For 9 point defects in crystals that contain silicon, the table lists distance to the site's neighbours and change in volume per atom. These are calculated values, obtained with PBE in VASP 6.6.1.

| crystal | crystal structure | defect | mean distance to neighbours (Å) | change in volume (%) |
|---|---|---|---|---|
| Si4GeC3 | P-43m | 6.25% Al | 2.14 | 0.602 |
| Si3Sn | P-4m2 | Ga-doped, cell of 32 atoms | 2.43 | -1.469 |
| TiNiSi | P4/nmm | 25% V | 2.67 | -1.985 |
| MoSiC2 | P3m1 | 12.5% Ga | 2.02 | 1.310 |
| NiIrSi2 | Pmm2 | 16.7% Sn | 2.65 | 6.787 |
| WSi2 | P6_222 | 16.7% Sb | 2.76 | 9.517 |
| Si3GeO8 | C2 | 12.5% N | 1.78 | 2.408 |
| Ti3IrSi4 | Pm | 25% Ga | 2.63 | 2.240 |
| Si5GeSnC5 | P3m1 | 5% B | 2.05 | 0.719 |

The change in volume per atom is largest for WSi2 with 16.7% Sb, at 9.517 %, and smallest for TiNiSi with 25% V, at -1.985 %. I can't see any clear relation between distance to the site's neighbours and change in volume per atom in this table. The distance to the site's neighbours hardly differs between TiNiSi with 25% V (2.67 Å) and NiIrSi2 with 16.7% Sn (2.65 Å), whereas the change in volume per atom does: -1.985 % for TiNiSi with 25% V, 6.787 % for NiIrSi2 with 16.7% Sn.